The following minimum direct gap, electron affinity and ionisation energy of 17 films with (100) faces were calculated with VASP 6.6.1 at the HSE06 level. Structures used here come from an earlier relaxation with PBEsol.

```
crystal        crystal structure    film  minimum direct gap (eV)  electron affinity (eV)  ionisation energy (eV)
BaCdAsF(100)              P4/nmm  13.1 Å                      1.7                    2.27                   3.940
PbSnS2(100)                 C2/m  20.6 Å                      0.9                    3.57                   4.471
RbLiSe(100)               P4/nmm  16.0 Å                      3.0                    1.57                   4.540
NbAs(100)                 I4_1md   3.4 Å                      0.2                    4.77                   4.936
In3SbP2(100)               I-4m2   6.5 Å                      1.3                    4.38                   5.041
In2CuPS2(100)              I-4m2   8.0 Å                      0.9                    4.34                   5.176
In3As2P(100)                Imm2   8.5 Å                      1.7                    3.70                   5.402
Cd3Te2Se(100)              I-4m2   4.5 Å                      2.6                    3.25                   5.866
BaAl2Te4(100)               I422  12.7 Å                      2.6                    3.34                   5.895
Al5As3P2(100)              I-4m2   4.0 Å                      2.9                    3.49                   6.180
VBS4(100)                    I-4   5.1 Å                      1.6                    4.82                   6.415
MgH2(100)                 rutile  15.6 Å                      4.7                    2.48                   6.809
Rb2CdCl4(100)             I4/mmm  13.0 Å                      4.8                    2.54                   7.058
ZrHfO4(100)                 P2_1  10.1 Å                      5.0                    3.19                   8.084
ZrO2(100)               P4_2/mnm   9.7 Å                      5.7                    2.96                   8.647
HfTiO4(100)               Pmn2_1   5.8 Å                      5.8                    2.95                   8.727
TiO2(100)                   Pbcn   9.1 Å                      4.0                    4.89                   8.840
```

In general, the minimum direct gap is larger where the ionisation energy is higher. VBS4(100) and RbLiSe(100) go against this tendency: VBS4(100) has the higher ionisation energy (6.415 eV against 4.540 eV), yet its minimum direct gap is smaller (1.6 eV against 3.0 eV). In2CuPS2(100) and BaCdAsF(100) likewise break the trend. The ionisation energy of In2CuPS2(100) is higher, at 5.176 eV compared with 3.940 eV, whereas its minimum direct gap is smaller: 0.9 eV against 1.7 eV for BaCdAsF(100). HfTiO4(100) has the largest minimum direct gap in the table (5.8 eV), and NbAs(100) has the smallest minimum direct gap (0.2 eV). The 4 crystals that contain oxygen have a mean minimum direct gap of 5.1 eV, the others one of 2.2 eV.